## Calculated lattice parameter a and density of states near the Fermi level of crystals of space group R3m that contain nitrogen

Below, 11 crystals of space group R3m that contain nitrogen are listed together with their lattice parameter a and density of states near the Fermi level. All values were computed in SIESTA with PBEsol.

| crystal | a (Å) | DOS within 0.2 eV of the Fermi level (states/eV per atom) |
|---|---|---|
| Hf2Ti2N3 | 3.060 | 0.63 |
| Hf3N2 | 3.162 | 0.58 |
| Hf2Nb2N3 | 3.113 | 0.54 |
| VWCN | 3.016 | 0.45 |
| TiVCN | 2.953 | 0.41 |
| TaWCN | 3.121 | 0.32 |
| TaNbCN | 3.130 | 0.29 |
| ZrHfCN | 3.247 | 0.24 |
| Ga2In2AsN3 | 3.248 | 0.18 |
| CdGeN2 | 3.330 | 0.15 |
| B4As3N | 3.241 | 0.03 |

The density of states near the Fermi level ranges from 0.03 states/eV per atom for B4As3N to 0.63 states/eV per atom for Hf2Ti2N3. A higher density of states near the Fermi level is, for most entries, accompanied by a smaller lattice parameter a. This does not apply to every pair. Hf3N2 has a higher density of states near the Fermi level than TiVCN (0.58 states/eV per atom and 0.41 states/eV per atom) and nevertheless a larger lattice parameter a (3.162 Å and 2.953 Å). Among the entries, 4 crystals contain hafnium. Their mean density of states near the Fermi level is 0.50 states/eV per atom, against 0.26 states/eV per atom for the rest of the table.